Results for crystals of two elements: elastic constant C33, elastic constant C12 and minimum optical phonon frequency

Using LAMMPS with MEAM, we obtained the elastic constant C33, elastic constant C12 and minimum optical phonon frequency of 14 crystals of two elements, listed in the table below.

```
crystal  structure  C33 (GPa)  C12 (GPa)  min. optical phonon at Γ (cm⁻¹)
Co5Pd3       P-6m2     332.33        165                            43.51
FeCo9        P-6m2     350.04        144                            45.01
Ti7V         P-6m2     209.84         93                            52.45
CoCu3         R-3m     264.13        124                            78.67
Co3Pd2        R-3m     471.58        169                            91.97
Ni3Pd2      I4/mmm     228.85        108                            93.59
FePd       WC type     201.39        162                           102.68
Pd8Mo       I4/mmm     250.22        139                           107.41
Co2Cu    CdI2 type     284.17        147                           110.28
NiPd       WC type     306.30        157                           118.02
V4Pd5       I4/mmm     238.63        125                           127.51
Co2Ni    CdI2 type     336.00        148                           138.79
Ni6Pd          R-3     341.16        134                           171.15
AlN       wurtzite     358.45        203                           195.42
```

In these data, the elastic constant C33 does not follow the minimum optical phonon frequency in any clear way.